## Table of density of states near the Fermi level and net spin moment per atom for crystals of space group Pmm2

Using VASP 6.6.1 with PBEsol, density of states near the Fermi level and net spin moment per atom were computed for 8 crystals of space group Pmm2, and these values make up the table below.

| crystal | DOS within 0.2 eV of the Fermi level (states/eV per atom) | net moment per atom (μB) |
|---|---|---|
| Fe2Sb2P3Cl3 | 0.602 | 0.442 |
| MgVPBr | 0.669 | 0.748 |
| In2Co3Pd3Bi2 | 0.758 | 0.255 |
| MgTiPBr | 0.780 | 0.473 |
| FeCo3Ni3Pt | 1.022 | 1.254 |
| FeCoNiPd | 1.036 | 1.345 |
| Co6NiRu | 1.098 | 1.182 |
| FeNi6Pt | 1.253 | 0.853 |

Reading down the column, FeNi6Pt has the highest density of states near the Fermi level, 1.253 states/eV per atom, and Fe2Sb2P3Cl3 the lowest, 0.602 states/eV per atom. If the rows are compared pairwise, the one with the larger net spin moment per atom usually also has the higher density of states near the Fermi level. FeCo3Ni3Pt runs against this trend. Its net spin moment per atom is larger than that of FeNi6Pt (1.254 μB against 0.853 μB), yet its density of states near the Fermi level is lower (1.022 states/eV per atom against 1.253 states/eV per atom). Splitting the table helps. For the 4 crystals that contain nickel, the mean density of states near the Fermi level is 1.102 states/eV per atom, and for the remaining ones it is 0.702 states/eV per atom.